Here we compare 10 crystals that contain tantalum by their mean nearest-neighbour distance, minimum optical phonon frequency and maximum zone-centre phonon frequency without LO shift. The values are not measured but calculated, with EAM in LAMMPS.

```
crystal            mean nearest-neighbour distance (Å)  min. optical phonon at Γ (cm⁻¹)  max. phonon at Γ, no LO shift (cm⁻¹)
TiTaAg2 (P2/m)                                  2.8215                           −27.57                                   224
Ta3Mo2 (Fmmm)                                   2.7602                            57.99                                   248
Ta5Co11 (P4mm)                                  2.5809                            63.26                                   280
Ta5W3 (Im-3m)                                   2.8083                            84.37                                   194
Ta2W2Mo (Cm)                                    2.7555                            90.77                                   228
TaW2Mo2 (C2/m)                                  2.7276                            99.65                                   237
TiTaW2Mo4 (R-3m)                                2.7510                           109.83                                   271
TiTaMo2 (Pmmm)                                  2.7781                           112.80                                   286
TaW3 (Cu3Au type)                               2.9174                           116.29                                   168
TaW5Mo2 (I4/mmm)                                2.7539                           118.63                                   265
```

The maximum zone-centre phonon frequency without LO shift and the minimum optical phonon frequency of these crystals do not appear to be related in any clear way.

A negative entry in this table of phonon frequencies should be read as an imaginary frequency, and it indicates that the structure is unstable in this form.